This table gives the band gap and mean nearest-neighbour distance of 10 crystals that contain fluorine. The values are results of calculations with LDA in GPAW. The column for mean atomic mass is taken from the formula alone, not from the calculations.

| crystal | structure | mean atomic mass (u) | band gap (eV) | mean nearest-neighbour distance (Å) |
|---|---|---|---|---|
| HgPbF4 | P4/mmm | 80.6 | 1.8 | 2.41 |
| RbNiF3 | cubic perovskite | 40.2 | 1.0 | 2.14 |
| SrBrF | P4/nmm | 62.2 | 4.9 | 2.69 |
| Cs2AgBiF6 | Fm-3m | 69.7 | 2.3 | 2.44 |
| LuOF | R-3m | 70.0 | 5.1 | 2.23 |
| MgZnF4 | Cmmm | 27.6 | 4.8 | 1.96 |
| HgF2 | fluorite | 79.5 | 0.8 | 2.36 |
| MoF6 | Im-3m | 30.0 | 4.5 | 1.81 |
| ScF3 | ReO3 type | 25.5 | 6.4 | 1.98 |
| NaBiF4 | R-3m | 51.3 | 4.4 | 2.30 |

A trend is visible. Crystals with a larger mean nearest-neighbour distance mostly show a higher mean atomic mass. Compare SrBrF and HgF2. The mean nearest-neighbour distance of SrBrF is larger, at 2.69 Å against 2.36 Å. Yet its mean atomic mass is lower: 62.2 u against 79.5 u. ScF3 is a further exception. Its mean nearest-neighbour distance is larger than that of MoF6, 1.98 Å against 1.81 Å. Yet its mean atomic mass is lower, 25.5 u against 30.0 u. Of all entries, SrBrF has the largest mean nearest-neighbour distance (2.69 Å). At the other end stands MoF6, with 1.81 Å.